Table of substitution energy and change in volume per atom for gallium-doped crystals that contain nickel

Each row is one of 10 gallium-doped crystals that contain nickel. The columns give the substitution energy and change in volume per atom. These are calculated values, obtained with PET-OMat-S in UPET.

```
crystal      crystal structure                      defect  substitution energy (eV)  change in volume (%)
Co2NiS4                 spinel  Ga-doped, cell of 28 atoms                      -0.1                   2.7
Co3NiSi8                  Pmmm  Ga-doped, cell of 24 atoms                       0.6                   1.5
Fe2CoNi2                I4/mmm  Ga-doped, cell of 25 atoms                      -0.7                   1.0
Ni3Si               Cu3Au type  Ga-doped, cell of 32 atoms                       0.6                   0.7
Fe3CoNi2                  Pmmm  Ga-doped, cell of 36 atoms                      -0.5                   0.7
NiSi                      Pnma  Ga-doped, cell of 32 atoms                       0.2                   0.6
AlNiCu                    I4mm  Ga-doped, cell of 27 atoms                       0.5                   0.3
Al6Co3NiRu2               Pmmm  Ga-doped, cell of 24 atoms                       0.7                   0.2
Al3Ni2                   P-3m1  Ga-doped, cell of 30 atoms                       0.3                   0.0
NiCu2SnSe4                 I-4  Ga-doped, cell of 32 atoms                      -0.4                  -1.6
```

In this table, the substitution energy says little about the change in volume per atom. Among these crystals, the substitution energy of Ga-doped Al6Co3NiRu2 is highest, at 0.7 eV. The substitution energy of Ga-doped Fe2CoNi2 is lowest, at -0.7 eV. Of the crystals listed, 3 contain aluminium. On average their substitution energy is 0.5 eV. The other crystals average 0.0 eV. The defects listed have no charge. Their energies use the pure elements as the source and sink of atoms.